Table of surface energy and work function for films with (0001) faces

The table lists surface energy and work function for 10 films with (0001) faces, all calculated with r2SCAN in GPAW.

\begin{tabular}{lrrrr}
\hline
crystal & crystal structure & film & surface energy (J/m²) & work function (eV) \\
\hline
Ir3W(0001) & P6\_3/mmc & 4.4 Å & 2.7 & 5.25 \\
B(0001) & R-3m & 12.5 Å & 3.7 & 4.82 \\
Ag(0001) & hcp & 9.5 Å & 0.9 & 4.46 \\
WSi2(0001) & P6\_222 & 4.4 Å & 2.2 & 4.39 \\
In3Ag2(0001) & P-3m1 & 17.5 Å & 0.4 & 4.38 \\
LiZn3(0001) & P6\_3/mmc & 6.4 Å & 0.9 & 4.27 \\
Ga2InAu2(0001) & P6\_3/mmc & 19.3 Å & 0.8 & 4.21 \\
In(0001) & hcp & 13.2 Å & 0.4 & 3.88 \\
ScSn3(0001) & P6\_3/mmc & 11.3 Å & 0.4 & 3.87 \\
Na3Bi(0001) & P6\_3/mmc & 14.0 Å & 0.4 & 3.86 \\
\hline
\end{tabular}

Of the crystals listed, Ir3W(0001) had the largest work function, 5.25 eV, and Na3Bi(0001) the smallest work function, 3.86 eV. A tendency showed between work function and surface energy: the two mostly rose together.

In3Ag2(0001) and Ga2InAu2(0001) did not fit the tendency. In3Ag2(0001) had the larger work function, 4.38 eV against 4.21 eV, and still the lower surface energy, 0.4 J/m² against 0.8 J/m². WSi2(0001) and In3Ag2(0001) had nearly the same work function (4.39 eV and 4.38 eV) but clearly different surface energy: 2.2 J/m² against 0.4 J/m².